The band gaps of 16 crystals that contain tin were calculated with PW91 by means of GPAW. The values are reported in the table below. Relaxation of the crystal structures had been carried out with r2SCAN before the present calculations were made. The mean atomic mass given in the table is not a result of the calculations but follows directly from the formula. With PW91, band gaps are usually obtained smaller than the measured values.

| crystal | structure | band gap (eV) | mean atomic mass (u) |
|---|---|---|---|
| Ti2SnPb3O9 | Cmmm | 2.4 | 65.3 |
| SnO2 | P6_222 | 2.0 | 50.2 |
| ZrSi4Sn3S2O14 | Pm | 1.4 | 35.3 |
| SiGeSn2O8 | Pmmm | 1.2 | 38.8 |
| Si2Sn2SO7 | Cm | 1.0 | 36.5 |
| CdSnO2 | P2_1/m | 0.6 | 65.8 |
| ZrHf2SnSe8 | I-42m | 0.5 | 99.9 |
| GeSnTe2 | Cm | 0.5 | 111.6 |
| GeSn2Te2Se | P3m1 | 0.4 | 107.4 |
| GeSnSe2 | Cm | 0.3 | 87.3 |
| Ge2Sn2Te3Se | Cm | 0.2 | 105.6 |
| GeSnTeSe | Cm | 0.2 | 99.5 |
| AuSn8Sb | C222 | 0.0 | 126.8 |
| InCuAu2Sn | P3m1 | 0.0 | 138.2 |
| SnSb | P6/mmm | 0.0 | 120.2 |
| Si5GeSn2 | P3m1 | 0.0 | 56.3 |

Averaged over the 6 crystals that contain oxygen, the band gap amounts to 1.4 eV. For the rest of the table the corresponding mean is 0.2 eV. A tendency is seen for the mean atomic mass to decrease as the band gap increases: crystals with a larger band gap mostly show a lower mean atomic mass. An exception is provided by GeSnTe2 and Si5GeSn2. The band gap is larger for GeSnTe2, at 0.5 eV compared with 0.0 eV, yet the mean atomic mass of GeSnTe2 is higher, at 111.6 u compared with 56.3 u. A further exception is provided by Ti2SnPb3O9 and Si2Sn2SO7. The larger band gap is found for Ti2SnPb3O9 (2.4 eV against 1.0 eV), yet its mean atomic mass of 65.3 u is higher than the 36.5 u obtained for Si2Sn2SO7.